Worked example: the volume per atom and density of states near the Fermi level of crystals that contain nitrogen

For 12 crystals that contain nitrogen, the volume per atom and density of states near the Fermi level were computed with PBEsol. The program used was VASP 6.6.1. The table summarises the results.

```
crystal             volume per atom (Å³)  DOS within 0.2 eV of the Fermi level (states/eV per atom)
Ni4N (P-43m)                      10.310                                                       0.89
Ag3IrN (Pm-3m)                    14.440                                                       0.78
HfTi3NbN5 (I4mm)                  10.047                                                       0.36
NbMoN2 (I4_1/amd)                 10.191                                                       0.59
Ta2Mo2CN3 (P3m1)                  10.367                                                       0.31
TiTaNb2N4 (P4/mmm)                10.234                                                       0.45
TiRuMo2N2 (Imm2)                  11.539                                                       0.54
LaTaZn2N4 (I-4m2)                 12.922                                                       0.03
NbVN2 (Imm2)                       9.576                                                       0.15
ZrHf3CN3 (Pmm2)                   11.675                                                       0.29
HfVN2 (P4/mmm)                    10.119                                                       0.72
Hf4VN5 (R-3m)                     10.779                                                       0.41
```

We find no clear connection between density of states near the Fermi level and volume per atom among these crystals. Of the crystals in the table, 3 contain tantalum. Their mean density of states near the Fermi level is 0.26 states/eV per atom, whereas the remaining crystals have a mean of 0.53 states/eV per atom. Among these crystals, the density of states near the Fermi level is highest for Ni4N and lowest for LaTaZn2N4, with values of 0.89 states/eV per atom and 0.03 states/eV per atom respectively.